Each of the 10 crystals of space group P3m1 that contain sulfur in this table has its lattice parameter a and shear modulus from a PET-OMAD-S calculation run in UPET.

```
crystal,a (Å),shear modulus (GPa)
Mg3Sn3SeS5,3.865,34
Zn2SeS,3.877,31
MgZn3Te2S2,4.107,23
BeCd3Se2S2,4.023,18
LaYS3,4.417,18
ZnCd2HgSe2S2,4.131,17
MgCdS2,4.073,16
MgCd3Te2S2,4.328,15
MgHg3Te2S2,4.346,14
Hg4Te2SeS,4.421,12
```

Crystals with a higher shear modulus tend to have a smaller lattice parameter a. One pair that goes against it is LaYS3 and MgCdS2. Although LaYS3 has the higher shear modulus, 18 GPa compared with 16 GPa, its lattice parameter a of 4.417 Å is larger than the 4.073 Å of MgCdS2. Replacing one element, step by step, by the one below it in the same group raises the lattice parameter a throughout: MgZn3Te2S2 4.107 Å, MgCd3Te2S2 4.328 Å, MgHg3Te2S2 4.346 Å. Splitting the table helps: the 4 entries that contain tellurium average 4.301 Å in lattice parameter a, the remaining ones 4.064 Å.